We calculated the minimum direct gaps of 11 crystals of space group Pm that contain oxygen with PBE0@PBE, using GPAW 26.7.0, and the results are listed below. The geometries come from an earlier relaxation with r2SCAN. We list the mean atomic mass for reference. It is obtained from the formula alone.

```
crystal,minimum direct gap (eV),mean atomic mass (u)
La3YO6,6.55,60
Si2GeSnO8,5.04,31
K2Y2S3O,4.15,46
Rb2Y2S3O,4.05,58
Cs2Y2S3O,3.76,69
MgZn3O4,3.68,36
MgZn2GaInO6,3.46,40
WSnO5,3.39,55
ZrWO5,3.31,51
Y2Tl2S3O,3.19,87
MgZn2CdO4,3.05,41
```

Among these crystals, La3YO6 has the largest minimum direct gap (6.55 eV) and MgZn2CdO4 the smallest (3.05 eV). In this table there is no clear relation between minimum direct gap and mean atomic mass. Replacing one element by the next heavier member of its group lowers the minimum direct gap at each step: K2Y2S3O 4.15 eV, Rb2Y2S3O 4.05 eV, Cs2Y2S3O 3.76 eV.